**Silicon-doped crystals that contain antimony: change in volume per atom and distance to the site's neighbours**

The data set covers 13 silicon-doped crystals that contain antimony. For each of them the table gives the change in volume per atom and distance to the site's neighbours, calculated with r2SCAN in VASP.

<table>
<tr><th>crystal</th><th>crystal structure</th><th>defect</th><th>change in volume (%)</th><th>mean distance to neighbours (Å)</th></tr>
<tr><td>Al3Sb2As</td><td>P3m1</td><td>Si-doped, cell of 36 atoms</td><td>-1.647</td><td>2.4346</td></tr>
<tr><td>In4SbP3</td><td>P-43m</td><td>Si-doped, cell of 32 atoms</td><td>-1.621</td><td>2.5429</td></tr>
<tr><td>Ga4SbAsP2</td><td>Amm2</td><td>Si-doped, cell of 32 atoms</td><td>-0.365</td><td>2.4177</td></tr>
<tr><td>Ga5InSb4As2</td><td>P3m1</td><td>Si-doped, cell of 36 atoms</td><td>-0.624</td><td>2.4625</td></tr>
<tr><td>GaInSb2</td><td>P3m1</td><td>Si-doped, cell of 36 atoms</td><td>-2.039</td><td>2.5065</td></tr>
<tr><td>Ga3In2Sb2As3</td><td>R3m</td><td>Si-doped, cell of 30 atoms</td><td>-2.527</td><td>2.4976</td></tr>
<tr><td>AlGa2In2Sb5</td><td>Imm2</td><td>Si-doped, cell of 30 atoms</td><td>0.500</td><td>2.6588</td></tr>
<tr><td>Ga2In3Sb5</td><td>Cm</td><td>Si-doped, cell of 30 atoms</td><td>0.563</td><td>2.6519</td></tr>
<tr><td>K2Sb4S7</td><td>C2/c</td><td>Si-doped, cell of 26 atoms</td><td>-1.601</td><td>2.1390</td></tr>
<tr><td>B3SbAs2</td><td>P3m1</td><td>Si-doped, cell of 24 atoms</td><td>-0.675</td><td>2.0619</td></tr>
<tr><td>AlGa4Sb5</td><td>Cm</td><td>Si-doped, cell of 30 atoms</td><td>-1.955</td><td>2.4326</td></tr>
<tr><td>In4SbAs2P</td><td>R3m</td><td>Si-doped, cell of 32 atoms</td><td>-1.922</td><td>2.5739</td></tr>
<tr><td>InAlSb2</td><td>R3m</td><td>Si-doped, cell of 28 atoms</td><td>-2.012</td><td>2.5123</td></tr>
</table>

The change in volume per atom is largest for Si-doped Ga2In3Sb5, at 0.563 %, and smallest for Si-doped Ga3In2Sb2As3, at -2.527 %. The change in volume per atom and the distance to the site's neighbours appear unrelated in this set of crystals.